We calculate the Debye temperature and elastic constant C11 of 9 crystals of space group P3m1 with LDA in CP2K and collect the values in the table below.

```
crystal     elastic Debye temperature (K)  C11 (GPa)
GaInN2                             469.99     262.04
InBAsN                             458.63     235.65
InBSbN                             364.49     187.28
Al3AsPN                            471.45     145.87
Si5Pb                              381.62     141.13
Zn2CdS3                            304.06     118.22
Zn3HgSe2S2                         256.23     107.38
CdHgTeS                            159.24      72.11
Cd2HgTe3                           153.34      68.93
```

The elastic constant C11 ranges from 68.93 GPa for Cd2HgTe3 to 262.04 GPa for GaInN2. In most pairs of crystals, the one with the higher elastic constant C11 also has the higher Debye temperature. InBAsN breaks the pattern relative to Al3AsPN. Its elastic constant C11 is higher (235.65 GPa against 145.87 GPa), and still its Debye temperature is lower (458.63 K against 471.45 K).